**Computed values for crystals with the Heusler structure: transverse speed of sound, lattice parameter a and bulk modulus**

The table below lists the transverse speed of sound, lattice parameter a and bulk modulus of 7 crystals with the Heusler structure, all calculated with PET-OMat-S in UPET 0.3.1.

```
crystal  transverse speed of sound (km/s)  a (Å)  bulk modulus (GPa)
ZnNi2Pb                               1.2  6.194                 111
Al2NiRu                               3.5  5.890                 179
KNa2As                                2.1  7.447                  20
LiAlAg2                               2.3  6.338                  71
MnGaCo2                               3.4  5.691                 198
TmInFe2                               1.7  6.506                  54
MgNi2Sn                               2.5  6.165                 113
```

The highest transverse speed of sound in the table belongs to Al2NiRu (3.5 km/s), the lowest to ZnNi2Pb (1.2 km/s). On the whole, the transverse speed of sound is higher where the bulk modulus is higher. This is a tendency, not a strict law. The tendency does not hold for ZnNi2Pb and KNa2As. Here the crystal with the higher bulk modulus, ZnNi2Pb (111 GPa against 20 GPa), has the lower transverse speed of sound: 1.2 km/s against 2.1 km/s. Compare ZnNi2Pb and MgNi2Sn, whose bulk modulus values, 111 GPa and 113 GPa, nearly coincide. The transverse speed of sound is 1.2 km/s for ZnNi2Pb and 2.5 km/s for MgNi2Sn, a clear difference.